Band gap and ionisation energy for a set of sheets that contain selenium

The band gap and ionisation energy given here for 7 sheets that contain selenium were calculated, with PBEsol+D3(BJ) as the method and PySCF as the code. The relaxation of the structures was carried out with PBE+D3(BJ), before the calculations reported here.

```
crystal              form  band gap (eV)  ionisation energy (eV)
Al2SeS           2 layers          1.601                    5.76
GaSe             2 layers          1.339                    5.49
InSe             2 layers          0.947                    5.62
SnSeS        single layer          0.874                    6.19
Bi2Se3       single layer          0.866                    5.92
BiSb3Te4Se2  single layer          0.681                    5.05
GeSnSe2S2        2 layers          0.171                    5.76
```

The band gap does not follow the ionisation energy in any clear way in this set.